# Mean nearest-neighbour distance and surface energy computed for films that contain niobium

The table below lists the mean nearest-neighbour distance and surface energy of 16 films that contain niobium, all calculated with MACE-MPA-0 in MACE 0.3.16.

| crystal | crystal structure | film | mean nearest-neighbour distance (Å) | surface energy (J/m²) |
|---|---|---|---|---|
| NbFeO4(100) | Cmmm | 9.8 Å | 1.952 | 1.305 |
| Ta2NbCN2(010) | Amm2 | 13.7 Å | 2.085 | 2.515 |
| MgTaNbO6(100) | P-42_1m | 9.5 Å | 1.934 | 0.858 |
| NbAs2(100) | C2/m | 12.1 Å | 2.629 | 1.414 |
| TiNbSi2Ge2(100) | C2 | 4.3 Å | 2.589 | 1.407 |
| TaNbP2(010) | Pc | 14.1 Å | 2.472 | 2.001 |
| ScNbGa2(110) | P4/mmm | 10.2 Å | 2.823 | 1.288 |
| Nb2CO(10-10) | R-3m | 3.7 Å | 2.105 | 2.007 |
| Ti2NbAl3(10-10) | P-3m1 | 3.9 Å | 2.644 | 1.746 |
| Ti5Nb(010) | Cm | 7.1 Å | 2.742 | 1.865 |
| MgNb2S4(100) | Pnnm | 14.3 Å | 2.472 | 1.230 |
| NbRu3(111) | Cu3Au type | 6.7 Å | 2.706 | 2.293 |
| NbW4(110) | I4/mmm | 4.5 Å | 2.624 | 2.949 |
| TiNbSi4(110) | F222 | 8.3 Å | 2.510 | 2.319 |
| TaNbSb2(100) | Imm2 | 7.3 Å | 2.808 | 1.367 |
| KLaNb2O6(100) | I-42m | 8.5 Å | 2.099 | 0.720 |

There is no clear pattern linking the surface energy to the mean nearest-neighbour distance in these data.